Mean nearest-neighbour distance, density and band gap computed for crystals that contain phosphorus

The mean nearest-neighbour distance, density and band gap given below for 9 crystals that contain phosphorus come from calculations with LDA in GPAW. The mean atomic mass listed in the table is taken from the formula rather than from the calculations.

```
crystal           mean atomic mass (u)  mean nearest-neighbour distance (Å)  density (g/cm³)  band gap (eV)
Al2Ga2AsP3 (Cm)                  45.16                                 2.36              3.6            1.4
Al3BP4 (Cc)                      26.96                                 2.15              2.5            0.9
CaBe2P2 (P-3m1)                  24.01                                 2.33              2.6            0.6
SrLiP (P6_3/mmc)                 41.84                                 2.71              3.3            1.1
CaPd2P2 (Fmmm)                   62.97                                 2.45              6.6            0.0
AsP (R3m)                        52.95                                 2.42              4.9            0.0
Mg2SiPbP4 (I-4)                  50.97                                 2.35              3.7            0.9
MoP (WC type)                    63.46                                 2.43              7.6            0.0
AlSbAsP (P3m1)                   63.66                                 2.46              4.1            0.0
```

Across the table, the density ranges from 2.5 g/cm³ for Al3BP4 to 7.6 g/cm³ for MoP. The mean atomic mass and the density broadly rise together: a higher mean atomic mass usually comes with a higher density. AlSbAsP and CaPd2P2 go against this tendency: with a mean atomic mass of 63.66 u, AlSbAsP exceeds CaPd2P2 (62.97 u) in this respect, yet its density, 4.1 g/cm³, is lower than that of CaPd2P2, 6.6 g/cm³. Density is the mean atomic mass divided by the volume per atom, and this explains why AlSbAsP is less dense than CaPd2P2 despite its heavier atoms: each atom takes up more room, 25.9 Å³ compared with 15.9 Å³. MoP and AlSbAsP have nearly the same mean atomic mass (63.46 u and 63.66 u), yet their density differs clearly, 7.6 g/cm³ against 4.1 g/cm³.

Band gaps calculated with LDA are usually smaller than measured ones.